Band gap and effective electron mass of crystals that contain oxygen

For 8 crystals that contain oxygen, the band gap and effective electron mass were calculated with LDA using VASP. The results are collected in the following table. The mean atomic mass is obtained from the formula of each compound and is therefore not an outcome of the calculations.

| crystal | band gap (eV) | electron mass (mₑ) | mean atomic mass (u) |
|---|---|---|---|
| GaAuC2O6 (R-3) | 1.35 | 0.79 | 38.7 |
| TaInGe2O6 (Fm-3m) | 1.61 | 0.29 | 53.7 |
| ScVPb2O6 (Amm2) | 1.80 | 1.44 | 60.6 |
| Ta2O5 (Pmm2) | 1.96 | 0.56 | 63.1 |
| HfSi2SnO8 (Pmmm) | 2.00 | 0.52 | 40.1 |
| ZrSiN2O (Cm) | 2.71 | 1.05 | 32.7 |
| Sr2ZrHfO6 (P4/mmm) | 3.45 | 0.47 | 54.1 |
| Ba2ZrSi2O8 (P4bm) | 4.27 | 0.51 | 42.3 |

The crystals Ba2ZrSi2O8 and GaAuC2O6 mark the two ends of the range in band gap, with 4.27 eV and 1.35 eV, respectively. Knowledge of the effective electron mass of a crystal in this table gives little indication of its band gap. For the rest of the table the mean band gap is 1.74 eV, whereas for the 3 crystals that contain zirconium it is 3.48 eV.